## Gap between filled and empty levels and defect formation energy of point defects in crystals that contain mercury

The following table holds 8 point defects in crystals that contain mercury. For each of them the gap between filled and empty levels and defect formation energy were calculated with PBE, and the program used was the unnamed code.

\begin{tabular}{lrrrr}
\hline
crystal & crystal structure & defect & gap between filled and empty levels (eV) & defect formation energy (eV) \\
\hline
HgCdSe2 & R3m & Cd-on-Hg antisite, cell of 28 atoms & 0.000 & -0.8 \\
Hg2TeS & P-4m2 & Te-on-Hg antisite, −0.5\% biaxial strain in the (001) plane, cell of 32 atoms & 0.000 & 1.6 \\
CsHgF3 & P4/mmm & F vacancy (site 1 of 2), +2\% biaxial strain in the (001) plane, cell of 29 atoms & 0.000 & 2.8 \\
Hg2TeSe & P-4m2 & H interstitial, cell of 33 atoms & 0.000 & 0.6 \\
Zn3Hg3Te2Se3S & P31m & Hg interstitial, cell of 37 atoms & 0.126 & 1.5 \\
MgHgS2 & P-4m2 & Mg interstitial, cell of 33 atoms & 0.271 & 0.3 \\
ZnHgO2 & P3m1 & O vacancy (1-fold site), cell of 35 atoms & 0.454 & 0.2 \\
ZnHgSiSe4 & I-4 & Si vacancy, cell of 34 atoms & 1.146 & 2.6 \\
\hline
\end{tabular}

If we sort the crystals by defect formation energy, their gap between filled and empty levels follows no clear pattern. The defect formation energy is highest for the F vacancy in CsHgF3, at 2.8 eV, and lowest for the Cd-on-Hg antisite in HgCdSe2, at -0.8 eV. Each defect is neutral, and its energy assumes that atoms are exchanged with the pure elements.